# Films with (311) faces compared by work function, density of states near the Fermi level and surface energy

For 7 films with (311) faces, the work function, density of states near the Fermi level and surface energy were calculated with PBE in GPAW 26.7.0. The results are listed in the table below.

```
crystal     crystal structure    film  work function (eV)  DOS within 0.2 eV of the Fermi level (states/eV per atom)  surface energy (J/m²)
Au(311)                   fcc  13.8 Å                5.03                                                       0.30                  0.861
Be2B(311)        antifluorite  11.0 Å                4.85                                                       0.32                  3.009
Ni(311)                   fcc   9.5 Å                4.68                                                       1.68                  2.307
NiAs2(311)           fluorite   8.8 Å                4.54                                                       0.52                  0.795
W(311)                    bcc   4.8 Å                4.29                                                       0.95                  3.601
Ag(311)                   fcc  12.5 Å                4.26                                                       0.26                  0.848
LiAl3(311)         Cu3Au type  12.1 Å                3.97                                                       0.36                  0.947
```

Au(311) has the largest work function in the table (5.03 eV). The smallest work function is found for LiAl3(311) (3.97 eV). In this set of crystals, surface energy and work function appear to be unrelated.